## Crystals that contain sulfur: band gaps

The table below gives the band gaps of 10 crystals that contain sulfur, as calculated with HSE06 in VASP. Structural relaxation preceded these calculations and was carried out with r2SCAN. It should be understood that the mean atomic mass follows from the formula and is not a calculated result.

```
crystal     structure  band gap (eV)  mean atomic mass (u)
Pb8Te4SeS3       R-3m           1.02                   146
Zn2HgSe2S        Imm2           1.41                    87
WSO2             Cmmm           0.00                    62
SnS2            Fd-3m           2.06                    61
BaTiS3           P4mm           0.41                    56
Zr2HfTiS8        C2/m           0.87                    55
V2SiAs2S2       P-6m2           0.00                    49
Mg3CdSeS3         R3m           3.41                    45
SiS2            Fd-3m           0.00                    31
SiS2            I-42d           4.23                    31
```

The values of the band gap and those of the mean atomic mass vary independently of one another, as far as this table shows.

The present calculations say nothing about whether each of these crystals can be made, and a number of them remain hypothetical.